### Computed values of transverse speed of sound and minimum optical phonon frequency: crystals of three elements

Calculations with SevenNet-0 in SevenNet 0.13.0 gave the transverse speed of sound and minimum optical phonon frequency shown here for 8 crystals of three elements. The mean atomic mass is not a calculated result. It follows from the chemical formula.

\begin{tabular}{lrrrr}
\hline
crystal & structure & transverse speed of sound (km/s) & mean atomic mass (u) & min. optical phonon at Γ (cm⁻¹) \\
\hline
Zr2SiN4 & Cc & 3.7 & 38.1 & 93.24 \\
TaNbC2 & Imm2 & 3.2 & 74.5 & 140.80 \\
Fe2SiGe & P2\_1 & 2.6 & 53.1 & 100.78 \\
Ni2CuS4 & spinel & 2.5 & 44.2 & 80.83 \\
Mn3CdGe2 & P6/mmm & 2.4 & 70.4 & 45.55 \\
Ni2PtRu3 & Pmma & 2.1 & 102.6 & 45.67 \\
ZrNiSn & P-62m & 1.7 & 89.5 & 62.78 \\
Rb2Co3S4 & Fmmm & 1.5 & 52.9 & -57.34 \\
\hline
\end{tabular}

The table shows a tendency for the minimum optical phonon frequency to be higher in crystals whose transverse speed of sound is higher. Against the trend, Mn3CdGe2, although its transverse speed of sound (2.4 km/s) is higher than that of ZrNiSn (1.7 km/s), has a minimum optical phonon frequency of 45.55 cm⁻¹, which is lower than the 62.78 cm⁻¹ of ZrNiSn. The transverse speed of sound is highest for Zr2SiN4 (3.7 km/s) and lowest for Rb2Co3S4 (1.5 km/s). Phonon frequencies below zero in this table are imaginary frequencies written as negative numbers. A structure with such frequencies is not stable in this form.